Table of degree of spin polarisation near the Fermi level and density of states near the Fermi level for crystals that contain lead

The degree of spin polarisation near the Fermi level and density of states near the Fermi level were calculated for 8 crystals that contain lead. The method is PBE. The program is FLEUR. Before these calculations, the structures were relaxed with PBEsol. Mean atomic mass is fixed by the formula. It is not an output of the calculations.

| crystal | degree of spin polarisation (%) | mean atomic mass (u) | DOS within 0.2 eV of the Fermi level (states/eV per atom) |
|---|---|---|---|
| HgRu4Pb (P-6m2) | 15 | 135.3 | 1.2 |
| Fe3RuPb4 (R3) | 36 | 137.2 | 0.6 |
| MnPb (P2_13) | 47 | 131.1 | 0.9 |
| Fe2Pb (P6_3/mmc) | 63 | 106.3 | 0.9 |
| FePbO2 (P4/mmm) | 66 | 73.8 | 0.5 |
| Fe4Si3Pb (R3) | 76 | 64.4 | 0.8 |
| ZrRuPb2O6 (I4/m) | 94 | 70.3 | 0.3 |
| CrPbO4 (Cmmm) | 97 | 53.9 | 0.4 |

The density of states near the Fermi level and the degree of spin polarisation near the Fermi level tend to move in opposite directions. A higher density of states near the Fermi level mostly goes with a lower degree of spin polarisation near the Fermi level. One exception is Fe2Pb. It has a higher density of states near the Fermi level than Fe3RuPb4 (0.9 states/eV per atom against 0.6 states/eV per atom), but a higher degree of spin polarisation near the Fermi level (63 % against 36 %). The largest value of the density of states near the Fermi level is 1.2 states/eV per atom, for HgRu4Pb. The smallest is 0.3 states/eV per atom, for ZrRuPb2O6. Split the table into the 3 crystals that contain oxygen and the rest. The mean density of states near the Fermi level is 0.4 states/eV per atom for the first group and 0.9 states/eV per atom for the second.